# The Fermi velocity and volume per atom of crystals that contain antimony

The 9 crystals that contain antimony in the table below are compared by their Fermi velocity and volume per atom. Every entry is a calculated value, obtained with PBE as implemented in VASP.

```
crystal	mean Fermi velocity (×10⁵ m/s)	volume per atom (Å³)
SnSb (I-4m2)	9.98	29.15
AuSbS2 (R-3m)	6.41	20.94
HfWSbP (Imm2)	4.25	18.90
HfRuSb (half-Heusler)	4.22	21.45
B2SbN (R3m)	4.15	12.29
Mn2CdSb (P-6m2)	3.28	20.98
FeRh2Sb (I4/mmm)	3.19	15.10
TiZnSbN (P3m1)	2.39	17.76
VNi2Sb (Heusler)	2.02	13.96
```

Broadly speaking, volume per atom and Fermi velocity increase together in this table. The trend fails for TiZnSbN against B2SbN: TiZnSbN leads in volume per atom (17.76 Å³ against 12.29 Å³), but its Fermi velocity is lower (2.39 ×10⁵ m/s against 4.15 ×10⁵ m/s). Also at odds with the trend are HfRuSb and AuSbS2. The volume per atom of HfRuSb, 21.45 Å³, is larger than that of AuSbS2, 20.94 Å³, whereas the Fermi velocity of HfRuSb, 4.22 ×10⁵ m/s, is lower than the 6.41 ×10⁵ m/s found for AuSbS2.